I ran PBEsol+D3 calculations in SIESTA for 9 crystals that contain cadmium, and the table below gives the effective electron mass and effective hole mass that came out of them. The crystal structures themselves had been relaxed beforehand with PBE. Unlike the other columns, the mean atomic mass was not calculated but simply taken from the formula.

```
crystal     structure  mean atomic mass (u)  electron mass (mₑ)  hole mass (mₑ)
ZnCdTeSe           Pm                 96.09                0.07             0.2
MgCd4Se5          R3m                 86.88                0.08             0.2
Cd6SeS5          P3m1                 76.14                0.10             0.4
Be3Cd3Se5S       P3m1                 65.93                0.15             0.4
Zn5CdS6          P3m1                 52.64                0.16             0.6
MgZn3Cd2O6       C222                 45.10                0.12             0.4
Mg2Zn2CdO5        R3m                 37.18                0.22             0.8
Mg2ZnCdO4        P3m1                 36.30                0.23             0.9
Mg3CdO4          P3m1                 31.17                0.30             1.1
```

- The effective electron mass and the effective hole mass broadly go together here, so that a larger effective electron mass usually comes with a larger effective hole mass.
- Averaged over the 4 crystals that contain selenium, the effective electron mass is 0.10 mₑ, compared with 0.21 mₑ for the rest.
- No crystal in the table has an effective electron mass above that of Mg3CdO4, which is 0.30 mₑ, or below that of ZnCdTeSe, which is 0.07 mₑ.